Using VASP with PBEsol, I calculated the density of states near the Fermi level and work function of 12 films with (100) faces, and these are the values.

\begin{tabular}{lrrrr}
\hline
crystal & crystal structure & film & DOS within 0.2 eV of the Fermi level (states/eV per atom) & work function (eV) \\
\hline
Na2AlSi2Sn(100) & – & 8 Å, Sn at the surface & 0.158 & 3.640 \\
Ta2N3(100) & Pnma & 8.2 Å & 0.273 & 4.856 \\
W2MoSi6(100) & C2/m & 11.8 Å & 0.337 & 4.822 \\
Ag2Pd(100) & C2/m & 12.7 Å & 0.344 & 4.539 \\
ZrHfTi2N4(100) & I4/mmm & 4.4 Å & 0.498 & 2.596 \\
Ta2AlGa4Tl(100) & – & 8 Å, Tl at the surface & 0.566 & 4.409 \\
TiTaSi3Ge(100) & C2 & 8.4 Å & 0.570 & 4.400 \\
GaNi2As(100) & Pmn2\_1 & 5.1 Å & 0.657 & 4.767 \\
PdIrGe(100) & P4/nmm & 7.7 Å & 0.713 & 4.951 \\
TaWSi4(100) & Cmmm & 4.6 Å & 0.830 & 4.500 \\
TiNi4W(100) & C2/m & 11.6 Å & 0.914 & 4.965 \\
Fe2Ni3(100) & C2/m & 10.7 Å & 1.007 & 4.410 \\
\hline
\end{tabular}

Of all entries, TiNi4W(100) shows the largest work function, at 4.965 eV, while the smallest work function belongs to ZrHfTi2N4(100), at 2.596 eV. The density of states near the Fermi level and the work function do not appear to be related in any clear way here.